# Table of mean nearest-neighbour distance, ionisation energy, electron affinity and band gap for films that contain scandium

The table lists the mean nearest-neighbour distance, ionisation energy, electron affinity and band gap of 8 films that contain scandium, which we calculate with PBEsol in Quantum ESPRESSO.

\begin{tabular}{lrrrrrr}
\hline
crystal & crystal structure & film & mean nearest-neighbour distance (Å) & ionisation energy (eV) & electron affinity (eV) & band gap (eV) \\
\hline
ScNbO4(001) & P2/c & 5.1 Å & 1.89 & 6.90 & 4.05 & 2.8 \\
YScO3(100) & C2/m & 11.6 Å & 2.11 & 5.98 & 2.28 & 3.7 \\
ScInN2(010) & Pna2\_1 & 10.6 Å & 2.06 & 4.54 & 2.90 & 1.6 \\
ScAlIn2N4(110) & – & 9 Å, Al at the surface & 2.15 & 4.38 & 4.18 & 0.2 \\
LaYSc2O6(010) & Cm & 5.2 Å & 2.03 & 4.38 & 1.55 & 2.8 \\
Sc2Ga5In3N10(11-20) & – & 8 Å, Sc at the surface & 1.96 & 4.37 & 2.97 & 1.4 \\
Sc4InN5(010) & Immm & 9.0 Å & 2.20 & 3.95 & 3.26 & 0.7 \\
ScAlN2(11-20) & R-3m & 6.1 Å & 1.94 & 3.86 & 2.65 & 1.2 \\
\hline
\end{tabular}

ScNbO4(001) has the highest ionisation energy in the table, 6.90 eV, and ScAlN2(11-20) has the lowest ionisation energy, 3.86 eV. The ionisation energy tends to rise with the band gap: where the band gap is larger, the ionisation energy is mostly higher too.

ScAlN2(11-20) and ScAlIn2N4(110) go against this tendency. The band gap of ScAlN2(11-20) is larger (1.2 eV against 0.2 eV), yet its ionisation energy is lower (3.86 eV against 4.38 eV). Among the crystals that contain oxygen, 3 in all, the mean ionisation energy is 5.75 eV. For the rest it is 4.22 eV.